The table lists the electron affinity and surface energy of 6 films with (100) faces, calculated with optB88-vdW in CP2K.

\begin{tabular}{lrrrr}
\hline
crystal & crystal structure & film & electron affinity (eV) & surface energy (J/m²) \\
\hline
NaBF4(100) & Cmcm & 6.8 Å & 1.8 & 0.251 \\
SrS3(100) & Aea2 & 13.5 Å & 3.8 & 0.495 \\
TiO2(100) & I4\_1/amd & 7.6 Å & 5.2 & 0.814 \\
ZrO2(100) & P4\_2/nmc & 3.6 Å & 3.1 & 1.200 \\
HfSnO4(100) & Cmmm & 16.9 Å & 6.5 & 1.200 \\
HfNF(100) & Pmn2\_1 & 8.3 Å & 2.5 & 2.218 \\
\hline
\end{tabular}

Within this set of crystals, the electron affinity showed no clear dependence on the surface energy. The calculations placed HfNF(100) at the top of the range in surface energy, with 2.218 J/m², and NaBF4(100) at the bottom, with 0.251 J/m².